### How point defects in crystals that contain iron compare in distance to the site's neighbours and change in volume per atom

Here are 14 point defects in crystals that contain iron, each with its distance to the site's neighbours and change in volume per atom. The numbers come from calculations with MACE-MPA-0, run in MACE.

```
crystal,crystal structure,defect,mean distance to neighbours (Å),change in volume (%)
Fe3Sn,P6_3/mmc,25% Zn,2.6913,-3.43
MnFeNi3Pd3,Pmmm,16.7% Li,2.6808,-1.40
Fe,I4/mmm,"12.5% Ni, +3% biaxial strain in the (001) plane",2.6620,-0.62
FeSi,P2_13,6.25% Co,2.5222,-0.20
FeCoPt2,Cmmm,12.5% Ni,2.6909,-0.02
MnFe2Co,P2/m,6.25% Ni,2.4750,0.04
MnFeNi4Pd2,Pm,12.5% Pt,2.6429,0.11
Fe2CoNi3Pt2,C2/m,25% Zn,2.6312,0.48
TiFe,CsCl type,25% Co,2.5637,0.50
FeNiB2,Amm2,"Cu-doped, cell of 24 atoms",2.1852,0.58
LaFe4P12,Im-3,25% Ni,2.3209,0.82
VFeRu2,Heusler,"Ta-doped, cell of 32 atoms",2.6510,1.29
FeAl2O4,spinel,"Au-doped, cell of 28 atoms",2.1758,2.59
FeB4,Pnnm,"Mo-doped, cell of 40 atoms",2.2173,2.99
```

- There is a clear tendency here. The change in volume per atom is usually smaller when the distance to the site's neighbours is larger.
- Ta-doped VFeRu2 and MnFe2Co with 6.25% Ni break the pattern. The distance to the site's neighbours of Ta-doped VFeRu2, 2.6510 Å, is larger than the 2.4750 Å of MnFe2Co with 6.25% Ni. Even so, its change in volume per atom is larger: 1.29 % against 0.04 %.
- The tendency also breaks down for MnFeNi4Pd2 with 12.5% Pt and FeSi with 6.25% Co. With 2.6429 Å, MnFeNi4Pd2 with 12.5% Pt has a larger distance to the site's neighbours than FeSi with 6.25% Co, which has 2.5222 Å. Even so, the change in volume per atom of MnFeNi4Pd2 with 12.5% Pt is larger, at 0.11 % versus −0.20 %.
- At the top of the change in volume per atom scale sits Mo-doped FeB4, with 2.99 %. At the bottom sits Fe3Sn with 25% Zn, with −3.43 %.
- Take Fe3Sn with 25% Zn and FeCoPt2 with 12.5% Ni. Their distance to the site's neighbours is almost equal, at 2.6913 Å and 2.6909 Å. Yet the change in volume per atom is −3.43 % for one and −0.02 % for the other.